Table of surface energy, mean nearest-neighbour distance and work function for films with (010) faces

The values of surface energy, mean nearest-neighbour distance and work function shown here for 8 films with (010) faces come from PBE calculations carried out in VASP 6.6.1.

| crystal | crystal structure | film | surface energy (J/m²) | mean nearest-neighbour distance (Å) | work function (eV) |
|---|---|---|---|---|---|
| Sb2Te2Se(010) | Pm | 6.3 Å | 0.34 | 2.758 | 4.4 |
| BiSb3Te3Se3(010) | Cm | 6.3 Å | 0.35 | 2.721 | 4.7 |
| La2CdSi(010) | Amm2 | 6.8 Å | 0.94 | 2.914 | 3.0 |
| Al2Mo(010) | Cmmm | 18.2 Å | 1.83 | 2.636 | 4.3 |
| FeCo(010) | Amm2 | 4.0 Å | 2.21 | 2.374 | 4.7 |
| Nb2CS(010) | Imm2 | 9.5 Å | 2.25 | 2.278 | 4.5 |
| Co2Rh(010) | Immm | 9.0 Å | 2.31 | 2.507 | 4.7 |
| HfTi3N4(010) | C2/m | 7.7 Å | 2.70 | 2.038 | 3.2 |

The surface energy ranges from 0.34 J/m² for Sb2Te2Se(010) up to 2.70 J/m² for HfTi3N4(010). Crystals with a higher surface energy mostly show a smaller mean nearest-neighbour distance, with some exceptions. Comparing La2CdSi(010) and Sb2Te2Se(010) shows an exception. The surface energy is higher for La2CdSi(010) (0.94 J/m²) than for Sb2Te2Se(010) (0.34 J/m²). The mean nearest-neighbour distance, however, is larger for La2CdSi(010) (2.914 Å) than for Sb2Te2Se(010) (2.758 Å).